## A table of degree of spin polarisation near the Fermi level and net spin moment per atom for crystals of four elements

Using PBE as implemented in the unnamed plane-wave code, we computed the degree of spin polarisation near the Fermi level and net spin moment per atom of 7 crystals of four elements, and the table shows them side by side. These results say nothing about whether each crystal can be made. Some of them have so far existed only on paper.

```
crystal            degree of spin polarisation (%)  net moment per atom (μB)
LiTiPbH6 (F-43m)                              57.5                       0.1
In2CoAu6Pd (P3m1)                             49.5                       0.2
MnSnBi2O6 (Cm)                                17.0                       0.5
TiMnAsP (P3m1)                                15.2                       0.7
Nb3CrC2N2 (P-6m2)                             13.5                       0.2
VFe5Ge2Sn2 (Cm)                               13.1                       0.9
KGdRu2S6 (P4/mmm)                              3.5                       0.7
```

Crystals with a higher degree of spin polarisation near the Fermi level tend to have a smaller net spin moment per atom. MnSnBi2O6 and Nb3CrC2N2 do not fit the pattern. The degree of spin polarisation near the Fermi level of MnSnBi2O6, 17.0 %, is higher than that of Nb3CrC2N2, 13.5 %, but its net spin moment per atom is larger: 0.5 μB versus 0.2 μB. At the top stands VFe5Ge2Sn2, whose net spin moment per atom of 0.9 μB is the largest in the table. At the other end lies LiTiPbH6, at 0.1 μB.